The table lists minimum direct gap and ionisation energy for 10 films with (100) faces. We compute all values with PBEsol in CP2K 2026.2. Before these calculations, another method, PBE, relaxes the crystal structures.

| crystal | crystal structure | film | minimum direct gap (eV) | ionisation energy (eV) |
|---|---|---|---|---|
| ZrO2(100) | Pca2_1 | 5.3 Å | 3.67 | 7.42 |
| SrBr2(100) | Pnma | 11.5 Å | 4.19 | 7.09 |
| YNbO4(100) | P2_1 | 5.2 Å | 2.91 | 6.93 |
| TaVO5(100) | Pmn2_1 | 9.4 Å | 1.69 | 6.72 |
| Mg2HF3(100) | – | 9 Å, H at the surface | 5.04 | 6.51 |
| HfTiO4(100) | C2/m | 10.3 Å | 2.59 | 6.14 |
| GaAlN2(100) | Pca2_1 | 11.0 Å | 2.16 | 5.78 |
| Al3Ga2As3P2(100) | Imm2 | 4.0 Å | 1.90 | 5.76 |
| Si4GeSn(100) | Imm2 | 4.0 Å, H-capped | 1.46 | 4.76 |
| LaCuSeO(100) | P4/nmm | 4.1 Å | 1.16 | 4.07 |

The minimum direct gap and the ionisation energy tend to rise together here: a larger minimum direct gap usually comes with a higher ionisation energy. Compare Mg2HF3(100) with ZrO2(100): the minimum direct gap of Mg2HF3(100) is larger (5.04 eV against 3.67 eV), and still its ionisation energy is lower, at 6.51 eV against 7.42 eV. One more counterexample comes from HfTiO4(100) and TaVO5(100). For minimum direct gap, we get 2.59 eV for HfTiO4(100) and 1.69 eV for TaVO5(100). For ionisation energy, we get 6.14 eV for HfTiO4(100) and 6.72 eV for TaVO5(100). So HfTiO4(100) has the larger minimum direct gap but the lower ionisation energy. For the minimum direct gap, Mg2HF3(100) leads the table with 5.04 eV, and LaCuSeO(100) comes last with 1.16 eV.